### Table of crystals that contain aluminium with their computed density, Fermi velocity and mean nearest-neighbour distance

What you see in the table are the density, Fermi velocity and mean nearest-neighbour distance of 14 crystals that contain aluminium, calculated with TPSS using VASP. Keep in mind that the mean atomic mass comes from the formula, not from the calculations.

```
crystal     structure  density (g/cm³)  mean atomic mass (u)  mean Fermi velocity (×10⁵ m/s)  mean nearest-neighbour distance (Å)
AlSb        NiAs type            5.265                  74.4                            7.30                                2.863
ZrAlC2         P4/mmm            5.015                  35.6                            4.37                                2.234
TiAl2W           Pmmm            7.664                  71.4                            4.25                                2.714
Al2Pt    antifluorite            7.961                  83.0                           10.03                                2.565
AlFe3           Fm-3m            7.001                  48.6                            2.60                                2.465
AlSb             R-3m            5.482                  74.4                           13.42                                3.104
AlAg        CsCl type            6.777                  67.4                            8.09                                2.779
Al3Ag      Cu3Au type            4.736                  47.2                           12.86                                2.861
AlGaCo2       Heusler            7.790                  53.6                            2.77                                2.458
AlPt        CsCl type           12.656                 111.0                            9.47                                2.665
AlAg          WC type            6.814                  67.4                           10.12                                2.790
AlGaNi2       Heusler            7.484                  53.5                            7.24                                2.489
AlSb        rock salt            5.261                  74.4                            8.82                                2.863
AlRu        CsCl type            7.945                  64.0                            5.52                                2.590
```

In general, a higher Fermi velocity comes with a larger mean nearest-neighbour distance in this table, with some exceptions. Al2Pt and AlSb (NiAs type) go against the trend. Al2Pt has the higher Fermi velocity of the two (10.03 ×10⁵ m/s versus 7.30 ×10⁵ m/s), but its mean nearest-neighbour distance of 2.565 Å is smaller than the 2.863 Å we get for AlSb (NiAs type).

The Fermi velocity spans from 2.60 ×10⁵ m/s for AlFe3 up to 13.42 ×10⁵ m/s for AlSb (R-3m). For the 3 crystals that contain silver, the Fermi velocity averages 10.36 ×10⁵ m/s, compared with 6.89 ×10⁵ m/s for the remaining ones.